Work function and density of states near the Fermi level of films that contain silicon

The table gives work function and density of states near the Fermi level for 14 films that contain silicon, calculated with r2SCAN in the unnamed plane-wave code. Before these calculations, all structures had been relaxed with PBE.

| crystal | crystal structure | film | work function (eV) | DOS within 0.2 eV of the Fermi level (states/eV per atom) |
|---|---|---|---|---|
| Co2NiSi6(100) | Immm | 5.7 Å | 5.0 | 0.463 |
| CoNiSi2(110) | Pmm2 | 8.7 Å | 5.0 | 0.527 |
| Si2Ge5C3(11-20) | R3m | 3.5 Å | 4.8 | 0.366 |
| Pt2SiGe(010) | Pmc2_1 | 6.1 Å | 4.8 | 0.511 |
| Ni3W2Si(10-10) | P6_3/mmc | 8.2 Å | 4.8 | 1.075 |
| NiPdSi(10-10) | P-62m | 21.2 Å | 4.7 | 0.267 |
| MoSiGe(100) | Pmn2_1 | 6.8 Å | 4.6 | 0.326 |
| W2MoSi6(010) | Fmmm | 7.9 Å | 4.6 | 0.470 |
| Si3GeC2(100) | I-4m2 | 9.8 Å | 4.6 | 0.125 |
| VSiC2(11-20) | P3m1 | 6.3 Å | 4.4 | 0.381 |
| HfTiSi4(001) | C2/m | 21.7 Å | 4.3 | 0.201 |
| WSiAs(0001) | – | 9 Å, As at the surface | 4.2 | 0.562 |
| ZrHfSi2(100) | P2_1/m | 5.3 Å | 3.7 | 0.557 |
| HfSi2(110) | Cmcm | 10.7 Å | 3.2 | 0.320 |

The work function averages 3.7 eV among the 3 crystals that contain hafnium and 4.7 eV among the rest. In these data, density of states near the Fermi level does not follow work function in any clear way.